### Formation energy and bulk modulus computed for a set of crystals that contain indium

Each of the 9 crystals that contain indium in the table was calculated with MACE-MPA-0+D3(BJ) in MACE, and the table gives the resulting formation energy and bulk modulus. It should be kept in mind that these calculations say nothing about whether each crystal can actually be made. Some of them are known only on paper.

| crystal | formation energy (eV/atom) | bulk modulus (GPa) |
|---|---|---|
| Al5In3O12 (P1) | −2.628 | 203.36 |
| Sc2InCu3O6 (C2/m) | −2.072 | 134.53 |
| Zn2AlGaIn2O8 (C2/m) | −2.021 | 164.21 |
| AlInCu2O4 (Pnnm) | −1.693 | 149.29 |
| AlInCu2O4 (C2/m) | −1.688 | 147.42 |
| GaIn2Se2S (Cm) | −0.546 | 30.32 |
| AlIn3Hg2Te8 (C2) | −0.264 | 30.98 |
| Ga2In2SbAs3 (Pm) | −0.186 | 57.01 |
| In5As3P2 (R3m) | −0.176 | 63.46 |

The highest bulk modulus in the table belongs to Al5In3O12 (203.36 GPa), the lowest to GaIn2Se2S (30.32 GPa). There is a general tendency for a higher formation energy to go with a lower bulk modulus. The comparison of In5As3P2 with GaIn2Se2S runs against the tendency: the formation energy of In5As3P2 is higher (−0.176 eV/atom against −0.546 eV/atom), whereas its bulk modulus is higher (63.46 GPa against 30.32 GPa). The 5 crystals that contain oxygen have a mean bulk modulus of 159.76 GPa, compared with 45.44 GPa for the others.